## Young's modulus, mean nearest-neighbour distance and transverse speed of sound for a set of crystals of three elements

The table below lists the Young's modulus, mean nearest-neighbour distance and transverse speed of sound of 12 crystals of three elements, as calculated with PET-OMAD-S in UPET.

```
crystal   structure  Young's modulus (GPa)  mean nearest-neighbour distance (Å)  transverse speed of sound (km/s)
Si5CN8        F-43m                    451                               1.7234                              6.65
PtAsN         P2_13                    278                               1.9897                              3.03
LaSc3N4        Cmmm                    251                               2.2885                              4.35
Al6Cu2Ag       P2/m                     96                               2.5135                              2.90
SrCa4S5        R-3m                     94                               2.8396                              3.61
Si2Ge3Sn     Cmc2_1                     93                               2.4346                              2.81
AlIn2P3        P3m1                     86                               2.4507                              2.85
Ca2MgPd2       Immm                     68                               2.8125                              2.33
Mg3SbAs        C2/m                     54                               2.7156                              2.31
Na8S3O        Pm-3m                     44                               2.6223                              2.95
MgCdTe2         R3m                     30                               2.7970                              1.52
Na4I3Br       Pm-3m                     24                               3.1529                              1.61
```

Among these crystals, Si5CN8 has the highest Young's modulus and Na4I3Br the lowest. A higher transverse speed of sound is generally accompanied by a higher Young's modulus in this table.

Consider, as a counterexample, Na8S3O and Si2Ge3Sn. The transverse speed of sound is 2.95 km/s for Na8S3O and 2.81 km/s for Si2Ge3Sn, whereas the Young's modulus is 44 GPa and 93 GPa, so the Young's modulus of Na8S3O is lower despite its higher transverse speed of sound. Averaged over the 3 crystals that contain nitrogen, the Young's modulus is 327 GPa. For the remaining crystals the mean is 65 GPa.